### Crystals of three elements: mean nearest-neighbour distance, band gap and elastic constant C13

Below are 6 crystals of three elements. For each, mean nearest-neighbour distance, band gap and elastic constant C13 were computed with revPBE+D3 in SIESTA.

```
crystal           mean nearest-neighbour distance (Å)  band gap (eV)  C13 (GPa)
GaIn2Sb3 (I-4m2)                                 2.78            0.0         36
GaIn2As3 (I-4m2)                                 2.59            0.0         45
Sr2CaO3 (P-3m1)                                  2.51            3.4         53
MgSiAs2 (I-42d)                                  2.43            1.3         56
Al5BiP4 (I-4)                                    2.41            1.3         58
MgSiN2 (I-42d)                                   1.85            3.6        150
```

MgSiN2 has the highest elastic constant C13 in the table, 150 GPa. GaIn2Sb3 has the lowest elastic constant C13, 36 GPa. Without exception, a crystal that ranks above another in mean nearest-neighbour distance ranks below it in elastic constant C13.